**Computed change in volume per atom and gap between filled and empty levels across point defects in crystals that contain oxygen**

This table covers 9 point defects in crystals that contain oxygen. Their change in volume per atom and gap between filled and empty levels come from SOGGA calculations run in VASP.

<table>
<tr><th>crystal</th><th>crystal structure</th><th>defect</th><th>change in volume (%)</th><th>gap between filled and empty levels (eV)</th></tr>
<tr><td>HfSiO4</td><td>I4_1/amd</td><td>Ru-doped, cell of 48 atoms</td><td>-0.41</td><td>0.568</td></tr>
<tr><td>Cu2GeO4</td><td>I4_1/amd</td><td>Ga-doped, cell of 28 atoms</td><td>-0.20</td><td>0.000</td></tr>
<tr><td>ZrO2</td><td>P2_1/c</td><td>Pt-doped, cell of 24 atoms</td><td>-0.02</td><td>2.160</td></tr>
<tr><td>TiO2</td><td>P4_2/mnm</td><td>Pt-doped, cell of 24 atoms</td><td>0.76</td><td>0.910</td></tr>
<tr><td>Ba2SnO4</td><td>I4/mmm</td><td>Bi-doped, cell of 35 atoms</td><td>2.47</td><td>0.000</td></tr>
<tr><td>Zn4GeSnO8</td><td>F-43m</td><td>Cd-doped, cell of 28 atoms</td><td>2.52</td><td>0.744</td></tr>
<tr><td>MgO2</td><td>Pa-3</td><td>Br-doped, cell of 48 atoms</td><td>4.14</td><td>1.068</td></tr>
<tr><td>GeO2</td><td>P4_2/mnm</td><td>Au-doped, cell of 24 atoms</td><td>4.51</td><td>0.000</td></tr>
<tr><td>SrTiO3</td><td>I4/mcm</td><td>Si-doped, cell of 40 atoms</td><td>4.68</td><td>0.000</td></tr>
</table>

Sorting by the change in volume per atom leaves the gap between filled and empty levels without a clear pattern.